Calculated change in volume per atom and distance to the site's neighbours of point defects in crystals that contain copper

Listed here are 12 point defects in crystals that contain copper together with their change in volume per atom and distance to the site's neighbours, each calculated with PBE in VASP.

```
crystal     crystal structure                                                             defect  change in volume (%)  mean distance to neighbours (Å)
ZnCuO2                   P3m1                                                              25% Y                   6.6                            2.150
Cu2O                    Pn-3m                                                            12.5% F                   3.2                            2.044
CuAgS                    Pnma                                         Zn-doped, cell of 24 atoms                   2.6                            2.448
Al2NiCu                P4/mmm                                                             25% Pt                   1.6                            2.626
BaCuP                P6_3/mmc                                                             25% Zn                   1.6                            2.428
Ni5Cu3                 I4/mmm                                                           16.7% Mn                   0.8                            2.519
Ti3NiCu2S8               R-3m                                         Pd-doped, cell of 28 atoms                   0.8                            2.347
GaCuTeS            I2_12_12_1                                         As-doped, cell of 32 atoms                   0.7                            2.417
RbCuTe                 P4/nmm  Co-doped, +1% biaxial strain in the (001) plane, cell of 24 atoms                  -0.1                            2.721
LuInCu2               Heusler                                         Ag-doped, cell of 32 atoms                  -0.4                            2.816
Cu5AgI6                    Pm                                                           8.33% Te                  -0.5                            2.557
MgCu4Sn                 F-43m                                         Ti-doped, cell of 24 atoms                  -0.7                            2.947
```

The distance to the site's neighbours ranges from 2.044 Å for Cu2O with 12.5% F to 2.947 Å for Ti-doped MgCu4Sn. Crystals with a larger change in volume per atom tend to have a smaller distance to the site's neighbours. Al2NiCu with 25% Pt and As-doped GaCuTeS run against this tendency. Al2NiCu with 25% Pt has the larger change in volume per atom of the two (1.6 % against 0.7 %), yet its distance to the site's neighbours is larger (2.626 Å against 2.417 Å).